Effective hole mass and band gap of crystals that contain gallium

In this section we look at 6 crystals that contain gallium, whose effective hole mass and band gap were calculated with PBE in VASP 6.6.1 and are given in the table below. Unlike the other columns, the mean atomic mass is not calculated but simply read off from the formula.

| crystal | structure | mean atomic mass (u) | hole mass (mₑ) | band gap (eV) |
|---|---|---|---|---|
| BaAlGaTe4 | I222 | 106.3 | 0.3 | 0.910 |
| GaAlSb2 | Pmn2_1 | 85.1 | 0.1 | 0.437 |
| GaIn2P3 | Cm | 65.4 | 0.2 | 0.659 |
| Al5GaInAs6P | Cm | 57.1 | 0.2 | 1.132 |
| Al2GaIn3N6 | C2/m | 46.0 | 0.6 | 1.139 |
| Al2GaN3 | Pm | 27.6 | 0.6 | 2.993 |

In the table, Al2GaN3 has the largest band gap and GaAlSb2 the smallest, with values of 2.993 eV and 0.437 eV respectively. We can see a general tendency here: where the effective hole mass is larger, the band gap is mostly larger as well. The tendency does not hold for BaAlGaTe4 and Al5GaInAs6P. With a larger effective hole mass (0.3 mₑ against 0.2 mₑ), BaAlGaTe4 still has a smaller band gap (0.910 eV against 1.132 eV). Band gaps calculated with PBE are usually smaller than the measured ones.